### Mean nearest-neighbour distance and density for a set of crystals with the Heusler structure

Listed below are the mean nearest-neighbour distance and density of 8 crystals with the Heusler structure, as calculated with PBE in VASP. The mean atomic mass is not a result of the calculations. It follows directly from the chemical formula.

```
crystal,mean atomic mass (u),mean nearest-neighbour distance (Å),density (g/cm³)
Ni2PtSn,107.79,2.648,12.52
LuMgHg2,150.11,3.072,11.16
AlRu2Mo,81.27,2.648,9.44
FeCo2Ge,61.59,2.484,8.67
NaTl2Bi,160.18,3.431,8.56
TiFe2Sn,69.57,2.614,8.40
NbAlMo2,77.95,2.754,8.05
Sr2LaIn,107.24,3.676,4.66
```

Across the table, a larger mean nearest-neighbour distance is mostly found in crystals whose mean atomic mass is higher. Not every pair follows this. LuMgHg2 has a higher mean atomic mass than Sr2LaIn, 150.11 u against 107.24 u, yet its mean nearest-neighbour distance is smaller: 3.072 Å against 3.676 Å.